Here are calculated values for 14 crystals that contain nickel, covering density of states near the Fermi level, maximum atomic spin moment and degree of spin polarisation near the Fermi level, obtained with PBEsol using VASP. The mean atomic mass column comes straight from the chemical formula rather than from the calculations.

| crystal | DOS within 0.2 eV of the Fermi level (states/eV per atom) | max. spin moment of an atom (μB) | mean atomic mass (u) | degree of spin polarisation (%) |
|---|---|---|---|---|
| Mn2Ni4AuPd (Pmmm) | 0.9 | 3.489 | 81.0 | 20.4 |
| CaCoNiBi2 (I-4m2) | 0.9 | 0.768 | 115.1 | 39.9 |
| Ni2Pd (P-3m1) | 1.7 | 0.736 | 74.6 | 76.9 |
| Mn2Ni4PdPt (Pmmm) | 1.0 | 3.304 | 80.8 | 10.1 |
| Co5Ni4Ag (P3m1) | 1.0 | 1.702 | 63.7 | 69.3 |
| Ni2PdPt (Pmmm) | 1.5 | 0.728 | 104.7 | 58.6 |
| Fe3NiPt2 (P4/mmm) | 1.0 | 2.955 | 102.7 | 68.4 |
| Ni5Pt (P-3m1) | 1.6 | 0.673 | 81.4 | 77.2 |
| AlCo4Ni2Pt (R-3m) | 1.4 | 1.408 | 71.9 | 68.4 |
| FeNi2Pd2Pt (C2) | 1.0 | 3.068 | 96.9 | 60.2 |
| AlNi3 (P-6m2) | 1.3 | 0.262 | 50.8 | 26.6 |
| YCoNi4 (Cmmm) | 1.2 | 1.373 | 63.8 | 55.9 |
| Ni7Pd (C2/m) | 1.6 | 0.674 | 64.7 | 79.4 |
| MnCoNi2B2 (Cm) | 0.9 | 2.192 | 42.1 | 28.9 |

Looking at the degree of spin polarisation near the Fermi level, the extremes are Ni7Pd at 79.4 % and Mn2Ni4PdPt at 10.1 %. There is a general tendency for the degree of spin polarisation near the Fermi level to be higher where the density of states near the Fermi level is higher, with some exceptions. The trend breaks for Ni2PdPt relative to Co5Ni4Ag, where a higher density of states near the Fermi level (1.5 states/eV per atom rather than 1.0 states/eV per atom) comes with a degree of spin polarisation near the Fermi level that is lower, namely 58.6 % rather than 69.3 %.